The table lists the minimum direct gaps of 9 crystals that contain molybdenum, calculated with HSE06 in the unnamed code. Before these calculations, the structures had been relaxed with another method, rVV10. Mean atomic masses come straight from the formula, not from the calculations.

| crystal | structure | mean atomic mass (u) | minimum direct gap (eV) |
|---|---|---|---|
| WMoO6 | Pmc2_1 | 47.0 | 3.6 |
| CrMo3O12 | Pm | 33.2 | 2.6 |
| WMo3S8 | P-6m2 | 60.7 | 2.0 |
| WMoO6 | Amm2 | 47.0 | 1.9 |
| MoTe2 | R3m | 117.0 | 1.5 |
| MoSnS4 | P-6m2 | 57.1 | 1.3 |
| WMo3Te4Se4 | Imm2 | 108.2 | 1.3 |
| WMo3Te8 | Imm2 | 124.4 | 1.3 |
| Mo4Te7Se | P3m1 | 113.0 | 0.8 |

On the whole, the minimum direct gap is smaller where the mean atomic mass is higher. MoTe2 goes against this tendency. Its mean atomic mass is higher than that of MoSnS4 (117.0 u against 57.1 u), yet its minimum direct gap, 1.5 eV, is larger than the 1.3 eV of MoSnS4. Likewise, WMo3Te8 does not fit the pattern when set beside Mo4Te7Se. Its mean atomic mass is higher (124.4 u against 113.0 u), yet the minimum direct gap of WMo3Te8 is larger than that of Mo4Te7Se, 1.3 eV against 0.8 eV.